Computed elastic constant C44, mean nearest-neighbour distance and minimum optical phonon frequency for crystals that contain phosphorus

The following table gives elastic constant C44, mean nearest-neighbour distance and minimum optical phonon frequency for 12 crystals that contain phosphorus. The values were obtained from SevenNet-l3i5 calculations performed with SevenNet 0.13.0.

| crystal | C44 (GPa) | mean nearest-neighbour distance (Å) | min. optical phonon at Γ (cm⁻¹) |
|---|---|---|---|
| In3AgP2Te2 (P-4m2) | 20.53 | 2.68 | 28.7 |
| BaPd2AsP (P4mm) | 16.53 | 2.65 | 66.0 |
| CdPbP2 (P-4m2) | 25.20 | 2.63 | 53.3 |
| Al5GaAs5P (P3m1) | 21.97 | 2.62 | 39.7 |
| ScAlP2 (P4/mmm) | 22.20 | 2.59 | 76.7 |
| AlInSbP (P-4m2) | 28.51 | 2.58 | 50.9 |
| Ta2VWP4 (P3m1) | 141.14 | 2.47 | 80.8 |
| Ga6As5P (P3m1) | 27.48 | 2.46 | 36.4 |
| Al3As2P (P3m1) | 29.74 | 2.42 | 68.5 |
| Nb4Ni3P8 (P-4m2) | 55.66 | 2.35 | 55.3 |
| MgSiP2 (I-42d) | 41.56 | 2.34 | 120.7 |
| LuCo4P2 (P4_2/mnm) | 88.39 | 2.33 | 89.0 |

Of all entries, the elastic constant C44 is highest for Ta2VWP4, at 141.14 GPa, and lowest for BaPd2AsP, at 16.53 GPa. Elastic constant C44 and mean nearest-neighbour distance broadly run against each other in this set, with a higher elastic constant C44 usually matched by a smaller mean nearest-neighbour distance. The tendency does not hold for Ta2VWP4 and MgSiP2. Although Ta2VWP4 has a higher elastic constant C44 (141.14 GPa, against 41.56 GPa for MgSiP2), its mean nearest-neighbour distance of 2.47 Å is larger than the 2.34 Å of MgSiP2.